The following table gives the maximum gap near the Fermi level and defect formation energy for 8 point defects in crystals that contain aluminium. Every entry is the result of a PBE calculation performed with VASP.

```
crystal    crystal structure                                      defect  max. gap near the Fermi level (eV)  defect formation energy (eV)
AlIn3N4                  R3m   N vacancy (site 3 of 4), cell of 31 atoms                               0.639                         1.916
Al2GaN3                   Cm  Ga vacancy (site 2 of 2), cell of 35 atoms                               2.259                         7.044
AlInAsP                 Pmm2          As-on-P antisite, cell of 32 atoms                               0.878                         0.123
AlGaF6                   R-3            F interstitial, cell of 33 atoms                               3.694                         1.585
Al2SbAs                P-4m2                Sb vacancy, cell of 31 atoms                               0.469                         2.896
Al6As5P                   Cm  As vacancy (site 1 of 5), cell of 23 atoms                               0.265                         3.840
Sc2AlGaO6                 R3         Sc-on-Ga antisite, cell of 40 atoms                               4.346                        -4.152
GaAlN2                  P3m1         Al-on-Ga antisite, cell of 36 atoms                               2.797                        -1.913
```

On the whole, crystals with a larger maximum gap near the Fermi level have a lower defect formation energy, although there are exceptions. A counterexample: the Ga vacancy in Al2GaN3 (maximum gap near the Fermi level 2.259 eV, defect formation energy 7.044 eV) and the N vacancy in AlIn3N4 (maximum gap near the Fermi level 0.639 eV, defect formation energy 1.916 eV). The maximum gap near the Fermi level of the Ga vacancy in Al2GaN3 is larger, yet its defect formation energy is higher. The defect energies here assume that any atom added or removed is exchanged with its pure element. The defects themselves are neutral.